The table lists 8 crystals of space group I-4m2 with their density and volume per atom. All values were calculated with PBE+U in SIESTA 5.4.2.

```
crystal     density (g/cm³)  volume per atom (Å³)
ZrHfO4                 6.38                 14.47
ZrTiO4                 4.21                 13.35
HfTiO4                 6.08                 13.22
ZrGeO4                 4.82                 13.09
HfGeO4                 6.76                 12.90
Hf2SiSnO8              7.09                 12.33
HfTiSiSnO8             5.86                 11.84
Ti2SiSnO8              4.51                 11.38
```

- In this table, the volume per atom does not follow the density in any clear way.
- Density is the mean atomic mass divided by the volume per atom. With mass in u and volume in Å³, the quotient is multiplied by 1.6605 to give g/cm³.
- Among these crystals, the density is highest for Hf2SiSnO8 (7.09 g/cm³). It is lowest for ZrTiO4 (4.21 g/cm³).
- A mean density of 6.43 g/cm³ holds for the 5 crystals that contain hafnium. The remaining crystals give a mean of 4.51 g/cm³.